**Point defects in crystals that contain hydrogen: change in volume per atom, distance to the site's neighbours and substitution energy**

The change in volume per atom, distance to the site's neighbours and substitution energy given here for 13 point defects in crystals that contain hydrogen are computed values. They come from SevenNet-0 calculations carried out with SevenNet.

| crystal | crystal structure | defect | change in volume (%) | mean distance to neighbours (Å) | substitution energy (eV) |
|---|---|---|---|---|---|
| AlHO2 | Pa-3 | N-doped, cell of 32 atoms | 0.5 | 1.05 | 4.89 |
| Al2P3H3O9 | P6_3/m | F-doped, cell of 34 atoms | 2.0 | 1.72 | 1.51 |
| SrGaSiH | P3m1 | Ge-doped, cell of 36 atoms | 0.1 | 1.79 | 0.32 |
| NbH2 | fluorite | F-doped, cell of 24 atoms | 1.6 | 2.12 | -2.12 |
| ZrH2 | I4/mmm | N-doped, cell of 48 atoms | 1.7 | 2.17 | -0.71 |
| Li4HN | I4_1/a | O-doped, cell of 24 atoms | -2.0 | 2.06 | -3.70 |
| CsHSO4 | P2_1/c | F-doped, cell of 28 atoms | 3.9 | 1.72 | 0.42 |
| CaMg3H8 | Immm | Ga-doped, cell of 24 atoms | -2.6 | 1.83 | 1.47 |
| BaGa2H2 | P-3m1 | C-doped, cell of 30 atoms | 2.7 | 1.93 | 3.53 |
| KMgH3 | cubic perovskite | Rb-doped, cell of 40 atoms | 0.8 | 2.87 | 0.19 |
| CsPH2O4 | P2_1/m | Si-doped, cell of 32 atoms | 2.9 | 1.64 | 0.29 |
| CaNiH3 | cubic perovskite | Sr-doped, cell of 40 atoms | 1.5 | 2.56 | 0.53 |
| LiHF2 | R-3m | O-doped, cell of 32 atoms | 0.2 | 1.01 | 2.72 |

Distance to the site's neighbours and change in volume per atom show no clear relation in this table. The change in volume per atom of F-doped CsHSO4 is the largest in this set, at 3.9 %. At the other end, Ga-doped CaMg3H8 has a change in volume per atom of -2.6 %.